## Comparing crystals that contain silicon by volume per atom, band gap and formation energy

This step of the workflow collects the volume per atom, band gap and formation energy of 8 crystals that contain silicon, each calculated with PBE+D2 using Quantum ESPRESSO 7.5.

<table>
<tr><th>crystal</th><th>structure</th><th>volume per atom (Å³)</th><th>band gap (eV)</th><th>formation energy (eV/atom)</th></tr>
<tr><td>ZrSi</td><td>Pnma</td><td>17.3</td><td>0.00</td><td>-0.9534</td></tr>
<tr><td>Si3As4</td><td>P6_3/m</td><td>24.9</td><td>0.00</td><td>0.2500</td></tr>
<tr><td>Si4Ge3C</td><td>P-43m</td><td>17.8</td><td>0.00</td><td>0.1916</td></tr>
<tr><td>Si4GeC3</td><td>P-43m</td><td>12.6</td><td>0.00</td><td>0.1679</td></tr>
<tr><td>ZrSi</td><td>P6_3/mmc</td><td>23.8</td><td>0.00</td><td>-0.1205</td></tr>
<tr><td>ZnSiN2</td><td>R3m</td><td>10.6</td><td>0.70</td><td>-0.5803</td></tr>
<tr><td>ZnSiN2</td><td>P3m1</td><td>10.6</td><td>0.73</td><td>-0.5668</td></tr>
<tr><td>Si3N4</td><td>P6_3/m</td><td>10.5</td><td>4.32</td><td>-1.1972</td></tr>
</table>

The largest volume per atom in the table belongs to Si3As4 (24.9 Å³), and the smallest to Si3N4 (10.5 Å³). In this table, a larger band gap mostly goes along with a smaller volume per atom. Among the crystals, 3 contain nitrogen. Their mean volume per atom is 10.6 Å³, compared with 19.3 Å³ for the remaining ones.